Table of volume per atom, formation energy and maximum atomic spin moment for crystals of space group Pnma

Using VASP with PBE+U, we calculated the volume per atom, formation energy and maximum atomic spin moment of 14 crystals of space group Pnma. Here are the numbers.

```
crystal    volume per atom (Å³)  formation energy (eV/atom)  max. spin moment of an atom (μB)
NaVRhO4                    10.7                      −1.924                               1.3
ZnNiSiO4                   10.7                      −2.233                               1.8
NaTiVO4                    11.6                      −2.864                               1.9
VCuAgO4                    12.6                      −1.477                               0.5
Na2VO3                     12.8                      −2.274                               1.1
GdLuO3                     13.9                      −3.949                               6.8
RbFeAg2O3                  16.3                      −0.983                               4.1
VWO5                       16.8                      −2.260                               0.9
RbFeCu2O3                  17.3                      −1.083                               3.6
EuAlCo                     19.7                      −0.089                               6.7
RbMnAsO4                   20.3                      −2.007                               4.6
GdAgRh                     20.7                      −0.450                               6.9
GdTlPt                     23.5                      −0.714                               6.9
GdCuPbSe3                  25.2                      −1.236                               6.9
```

On average, the maximum atomic spin moment is 1.1 μB for the 5 crystals that contain vanadium and 5.4 μB for all others. There is a tendency for a larger volume per atom to come with a larger maximum atomic spin moment, with some exceptions. One exception is VWO5 compared with NaTiVO4: VWO5 has the larger volume per atom of the two (16.8 Å³ against 11.6 Å³), yet its maximum atomic spin moment is smaller (0.9 μB against 1.9 μB). RbFeCu2O3 is another exception: its volume per atom is larger than that of GdLuO3 (17.3 Å³ against 13.9 Å³), yet its maximum atomic spin moment is smaller (3.6 μB against 6.8 μB).